The formation energy and volume per atom of crystals of three elements

This section turns to 9 crystals of three elements, whose formation energy and volume per atom were computed with PET-MAD-S 1.6 as implemented in UPET and are listed in the table that follows. The mean atomic mass listed in the table is not a result of the calculations but follows directly from the chemical formula.

| crystal | structure | formation energy (eV/atom) | mean atomic mass (u) | volume per atom (Å³) |
|---|---|---|---|---|
| LaRuSi3 | I4mm | -0.72 | 64.8 | 18.0 |
| LuOs2Si2 | I4/mmm | -0.72 | 122.3 | 16.2 |
| TaW4Mo3 | Cmmm | -0.03 | 150.5 | 16.1 |
| HfPdSi | Pnma | -0.98 | 104.3 | 16.0 |
| ZrTi3Si8 | Amm2 | -0.56 | 38.3 | 14.8 |
| TiMoSi4 | F222 | -0.47 | 42.7 | 13.5 |
| ZrWN2 | P-6m2 | -0.86 | 75.8 | 12.7 |
| Na3Li2F5 | R-3m | -3.02 | 17.8 | 10.5 |
| B2AsN | R3m | 0.08 | 27.6 | 9.8 |

Of all the crystals listed, B2AsN shows the highest formation energy (0.08 eV/atom), while the lowest formation energy belongs to Na3Li2F5 (-3.02 eV/atom). The formation energy offers little guidance as to the volume per atom here, since the two show no clear connection across the table.